### Calculated formation energy, density and mean nearest-neighbour distance for crystals of space group Pmm2 that contain silicon

Below are formation energy, density and mean nearest-neighbour distance for 11 crystals of space group Pmm2 that contain silicon. The values come from r2SCAN calculations run in the unnamed code.

```
crystal      formation energy (eV/atom)  density (g/cm³)  mean nearest-neighbour distance (Å)
Hf2TiTaSi4                       -0.392              8.9                               2.6487
Ti2TaWSi4                        -0.296              7.9                               2.6123
Hf2TiVSi4                        -0.394              7.5                               2.6059
ZrHfMo2Si4                       -0.350              7.3                               2.5596
Zr2TaMoSi4                       -0.397              7.0                               2.5895
Ti2WMoSi4                        -0.290              6.8                               2.5709
Ti2NbWSi4                        -0.305              6.7                               2.6127
Ti2VWSi4                         -0.317              6.4                               2.5665
Hf2Ti5NbSi8                      -0.485              6.1                               2.5958
Co2PdRuSi8                       -0.330              5.5                               2.3177
TiCo2RuSi8                       -0.325              4.9                               2.2982
```

Mostly, the mean nearest-neighbour distance is larger in crystals whose density is higher. ZrHfMo2Si4 and Hf2Ti5NbSi8 go against this. ZrHfMo2Si4 has the higher density (7.3 g/cm³ against 6.1 g/cm³), yet its mean nearest-neighbour distance is smaller: 2.5596 Å against 2.5958 Å. Only one element changes in the series Ti2VWSi4 6.4 g/cm³, Ti2NbWSi4 6.7 g/cm³, Ti2TaWSi4 7.9 g/cm³. The density rises at every step down the group.